# Properties of films that contain silicon: density of states near the Fermi level and mean nearest-neighbour distance

This table gives calculated density of states near the Fermi level and mean nearest-neighbour distance for 10 films that contain silicon. The calculations used r2SCAN and were run in the unnamed code.

| crystal | crystal structure | film | DOS within 0.2 eV of the Fermi level (states/eV per atom) | mean nearest-neighbour distance (Å) |
|---|---|---|---|---|
| Zr2WSi2(100) | P4/mbm | 6.7 Å | 0.867 | 2.5872 |
| TiPdSi2(010) | Pmc2_1 | 9.5 Å | 0.454 | 2.4189 |
| ZrTiSi2(100) | P2_1/m | 15.4 Å | 0.458 | 2.5493 |
| Ca5Zn4Co6Si10(100) | – | 10 Å, Zn at the surface | 0.545 | 2.4312 |
| TiVSi4(010) | Amm2 | 3.5 Å | 0.710 | 2.4059 |
| VCoSi(010) | Pnma | 5.3 Å | 1.274 | 2.2702 |
| TiSi(010) | – | 8 Å, Ti at the surface | 0.729 | 2.6342 |
| ScNbSi2(010) | Pmc2_1 | 15.6 Å | 0.515 | 2.5257 |
| ZrHfSi2(001) | – | 12 Å, Zr at the surface | 0.538 | 2.5452 |
| Ta2Pt6Si3Ge(100) | – | 8 Å, Ta at the surface | 0.358 | 2.4813 |

Knowing the density of states near the Fermi level of a crystal in this table gives little indication of its mean nearest-neighbour distance. Values of the mean nearest-neighbour distance extend from 2.6342 Å in the case of TiSi(010) to 2.2702 Å in the case of VCoSi(010).